# Density and Fermi velocity for a set of crystals that contain carbon

For 17 crystals that contain carbon, we collect here the density and Fermi velocity as obtained from SCAN calculations carried out in VASP 6.6.1.

```
crystal,structure,density (g/cm³),mean Fermi velocity (×10⁵ m/s)
TaC,WC type,14.104,3.94
TaRuC2,P4/mmm,12.050,3.38
TaNbC,P3m1,11.457,4.03
TaNbC2,P4/mmm,11.158,9.03
TaNbC2,Pmm2,10.806,3.63
TaVC2,P4/mmm,10.544,5.51
HfTiCN,R3m,9.656,6.82
WGeC2,P-4m2,9.062,5.81
MoC,WC type,8.688,5.82
TiWC2,P-4m2,8.275,5.24
NbMoC2,Pmm2,8.037,3.67
VMoC2,R-3m,7.394,5.26
NbVCN,P3m1,7.204,3.58
NbVC,P3m1,6.946,2.62
TiNbCN,P4/mmm,6.651,7.43
VC,rock salt,5.876,4.93
V2AlC,R3m,4.964,3.36
```

For these crystals, the Fermi velocity and the density appear to vary independently of one another. With Fermi velocities of 3.38 ×10⁵ m/s and 3.36 ×10⁵ m/s, TaRuC2 and V2AlC are almost alike in this respect, but their densities, 12.050 g/cm³ and 4.964 g/cm³, are clearly apart.